### Computed work function and density of states near the Fermi level for a set of films with (110) faces

For 14 films with (110) faces, the work function and density of states near the Fermi level were calculated with PBE in VASP, and the table gathers the results. Before these calculations, the crystal structures were relaxed with LDA.

```json
[
  {"crystal": "Au(110)", "crystal structure": "fcc", "film": "11.4 Å", "work function (eV)": 4.97, "DOS within 0.2 eV of the Fermi level (states/eV per atom)": 0.350},
  {"crystal": "NbAs2(110)", "crystal structure": "C2/m", "film": "9.3 Å", "work function (eV)": 4.86, "DOS within 0.2 eV of the Fermi level (states/eV per atom)": 0.441},
  {"crystal": "AlCo(110)", "crystal structure": "CsCl type", "film": "5.9 Å", "work function (eV)": 4.83, "DOS within 0.2 eV of the Fermi level (states/eV per atom)": 0.807},
  {"crystal": "CoNiSiGe(110)", "crystal structure": "P4mm", "film": "4.4 Å", "work function (eV)": 4.79, "DOS within 0.2 eV of the Fermi level (states/eV per atom)": 0.791},
  {"crystal": "MnCo2Si(110)", "crystal structure": "Heusler", "film": "5.8 Å", "work function (eV)": 4.74, "DOS within 0.2 eV of the Fermi level (states/eV per atom)": 0.805},
  {"crystal": "AlRu(110)", "crystal structure": "CsCl type", "film": "10.5 Å", "work function (eV)": 4.72, "DOS within 0.2 eV of the Fermi level (states/eV per atom)": 0.908},
  {"crystal": "MnFe2Ni(110)", "crystal structure": "P4/mmm", "film": "3.4 Å", "work function (eV)": 4.53, "DOS within 0.2 eV of the Fermi level (states/eV per atom)": 1.277},
  {"crystal": "NbAlRu2(110)", "crystal structure": "P4/mmm", "film": "4.3 Å", "work function (eV)": 4.51, "DOS within 0.2 eV of the Fermi level (states/eV per atom)": 0.907},
  {"crystal": "Ni3Sn2Sb2(110)", "crystal structure": "C2/m", "film": "11.3 Å", "work function (eV)": 4.32, "DOS within 0.2 eV of the Fermi level (states/eV per atom)": 0.357},
  {"crystal": "MnS(110)", "crystal structure": "rock salt", "film": "10.1 Å", "work function (eV)": 4.20, "DOS within 0.2 eV of the Fermi level (states/eV per atom)": 0.802},
  {"crystal": "LiInO(110)", "crystal structure": "P4/mmm", "film": "10.4 Å", "work function (eV)": 3.86, "DOS within 0.2 eV of the Fermi level (states/eV per atom)": 0.171},
  {"crystal": "TiCu(110)", "crystal structure": "P4/mmm", "film": "7.4 Å", "work function (eV)": 3.84, "DOS within 0.2 eV of the Fermi level (states/eV per atom)": 1.513},
  {"crystal": "HfC(110)", "crystal structure": "rock salt", "film": "8.1 Å", "work function (eV)": 3.68, "DOS within 0.2 eV of the Fermi level (states/eV per atom)": 0.414},
  {"crystal": "LaNiSi(110)", "crystal structure": "I4_1md", "film": "7.3 Å", "work function (eV)": 3.38, "DOS within 0.2 eV of the Fermi level (states/eV per atom)": 0.679}
]
```

Set against each other, the work functions and densities of states near the Fermi level of these crystals scatter without a clear pattern. Similar work functions, 3.86 eV for LiInO(110) and 3.84 eV for TiCu(110), go here with clearly different densities of states near the Fermi level, 0.171 states/eV per atom and 1.513 states/eV per atom.